We calculated the effective electron mass, Young's modulus and Poisson's ratio of 14 crystals of space group P3m1 with PBE+D3(BJ), running the calculations in VASP. The table gathers the results. The mean atomic mass is listed for convenience. It is taken from the formula, not from the calculations.

| crystal | mean atomic mass (u) | electron mass (mₑ) | Young's modulus (GPa) | Poisson's ratio |
|---|---|---|---|---|
| MgZnAsI | 72.9 | 0.064 | 29 | 0.32 |
| Al2SbAs | 62.7 | 0.108 | 83 | 0.27 |
| Ga3InSe2S2 | 68.3 | 0.145 | 47 | 0.25 |
| LaAlTe3 | 109.7 | 0.172 | 36 | 0.30 |
| Sb2Te2ICl | 110.2 | 0.190 | 35 | 0.26 |
| Bi2Te2ICl | 139.3 | 0.220 | 31 | 0.27 |
| As2Te2ICl | 94.6 | 0.233 | 44 | 0.24 |
| LaInTe3 | 127.3 | 0.394 | 29 | 0.34 |
| Mo2Te3Se | 108.9 | 0.469 | 94 | 0.19 |
| HfSn3Se6S2 | 89.4 | 0.485 | 54 | 0.24 |
| Al4SeS3 | 35.4 | 0.513 | 51 | 0.25 |
| Hf3SeS5 | 86.1 | 0.545 | 69 | 0.21 |
| Mo2SeS3 | 61.2 | 0.575 | 108 | 0.21 |
| Sc2Te2ICl | 84.6 | 0.766 | 38 | 0.24 |

In this table, Young's modulus and Poisson's ratio tend to pull against each other, with a higher Young's modulus in most cases pairing with a lower Poisson's ratio. Al2SbAs and Sc2Te2ICl run against this tendency. Al2SbAs has the higher Young's modulus of the two (83 GPa and 38 GPa), while its Poisson's ratio is higher (0.27 and 0.24). In As2Te2ICl 44 GPa, Sb2Te2ICl 35 GPa, Bi2Te2ICl 31 GPa, a single element is replaced by the next one down its group each time, and the Young's modulus goes down with each replacement. The 6 crystals that contain selenium have a mean Young's modulus of 70 GPa. For the others the mean is 41 GPa.

These calculations do not settle whether all of the crystals can be made. Some of them have so far only been studied on paper.